Below are 8 crystals that contain platinum. For each, the density, mean nearest-neighbour distance and degree of spin polarisation near the Fermi level are given. The values come from PBEsol calculations in the unnamed code.

<table>
<tr><th>crystal</th><th>structure</th><th>density (g/cm³)</th><th>mean nearest-neighbour distance (Å)</th><th>degree of spin polarisation (%)</th></tr>
<tr><td>NiPt3</td><td>C2/c</td><td>19.0</td><td>2.66</td><td>37.0</td></tr>
<tr><td>PrGa3Pt</td><td>I-4m2</td><td>9.8</td><td>2.63</td><td>73.7</td></tr>
<tr><td>Fe2CoPt2</td><td>I4mm</td><td>14.5</td><td>2.54</td><td>48.4</td></tr>
<tr><td>Fe5Cu4Pt</td><td>P4/mmm</td><td>10.2</td><td>2.53</td><td>57.6</td></tr>
<tr><td>Mn3Ni2PtSb3</td><td>P3m1</td><td>8.9</td><td>2.52</td><td>92.0</td></tr>
<tr><td>Fe2Ni4PdPt</td><td>Pmmm</td><td>11.3</td><td>2.49</td><td>58.4</td></tr>
<tr><td>Fe4CoNiPt2</td><td>Cm</td><td>12.5</td><td>2.48</td><td>40.2</td></tr>
<tr><td>Co3Ni4Pt</td><td>P2/m</td><td>11.4</td><td>2.43</td><td>70.7</td></tr>
</table>

Mn3Ni2PtSb3 has the highest degree of spin polarisation near the Fermi level in the table, 92.0 %. NiPt3 has the lowest degree of spin polarisation near the Fermi level, 37.0 %. There is a negative tendency. Where the degree of spin polarisation near the Fermi level is higher, the density is mostly lower. Compare Co3Ni4Pt and Fe5Cu4Pt. The degree of spin polarisation near the Fermi level of Co3Ni4Pt is higher: 70.7 % against 57.6 %. But its density is higher: 11.4 g/cm³ against 10.2 g/cm³.

Not every crystal here has been made. Calculations of this kind cannot tell which ones can be.